For each of 9 crystals of space group F-43m, the formation energy, density and minimum optical phonon frequency were calculated with MACE-MPA-0+D3(BJ) in MACE and entered in the table below.

```
crystal	formation energy (eV/atom)	density (g/cm³)	min. optical phonon at Γ (cm⁻¹)
CaHfSnPbO6	-2.5705	7.793	-208.4
KBaTiNbO6	-2.9809	5.291	-178.3
LiHfTiBiO6	-2.6094	7.123	-255.5
KHfTiBiO6	-2.6782	7.407	-233.5
SrLaNbZnO6	-2.8382	6.174	-241.4
ZnAl4CdO8	-2.7319	4.875	156.3
BaCaHfTiO6	-3.4210	6.315	-163.2
HgSO4	-1.0536	3.152	-125.4
MgHfTiPbO6	-2.6825	7.254	-269.6
```

Whether the density is high or low tells little about the formation energy of these crystals. Dividing the table by whether the crystals contain titanium gives a mean formation energy of -2.8744 eV/atom for the 5 that do and -2.2986 eV/atom for those that do not. HgSO4 shows the highest formation energy in the table (-1.0536 eV/atom), BaCaHfTiO6 the lowest (-3.4210 eV/atom). By convention, imaginary phonon frequencies are entered in the table as negative numbers, and their presence shows that the structure is not stable as modelled. Calculations of this kind do not show whether all of these crystals can be made, and some of them exist only on paper.